## Calculated density and volume per atom of crystals that contain silicon

Collected here are the density and volume per atom of 14 crystals that contain silicon, as obtained from r2SCAN calculations in VASP.

| crystal | density (g/cm³) | volume per atom (Å³) |
|---|---|---|
| SiSn (R-3m) | 4.500 | 27.082 |
| GaCuSiSe4 (I-4) | 4.863 | 23.281 |
| ThTc2Si2 (I4/mmm) | 9.041 | 17.781 |
| ZrHfSi2 (Pmn2_1) | 7.835 | 17.268 |
| Pt4SiGe (C2/m) | 15.187 | 16.056 |
| Ta5Si3 (I4/mcm) | 12.976 | 15.821 |
| TiAlSi (Fdd2) | 3.748 | 15.203 |
| HfTa3Si8 (Amm2) | 8.612 | 15.200 |
| PdPtSi2 (P2_1/m) | 9.927 | 14.958 |
| HfTi2MoSi8 (Pm) | 5.620 | 14.648 |
| W4Si7Ge (Imm2) | 10.196 | 13.634 |
| ZrSiGeSnO8 (I-4m2) | 5.386 | 11.270 |
| WSiC2O8 (Pm) | 4.758 | 10.584 |
| SiGeO4 (I-4m2) | 4.813 | 9.470 |

- The density spans from 3.748 g/cm³ for TiAlSi up to 15.187 g/cm³ for Pt4SiGe.
- Judging from these values, density and volume per atom are not related in any evident manner.
- Density follows from two quantities: the mean atomic mass and the volume per atom. Dividing the first, in u, by the second, in Å³, and multiplying by 1.6605 yields g/cm³.
- GaCuSiSe4 and SiGeO4 have nearly the same density, 4.863 g/cm³ and 4.813 g/cm³, but clearly different volume per atom, 23.281 Å³ and 9.470 Å³.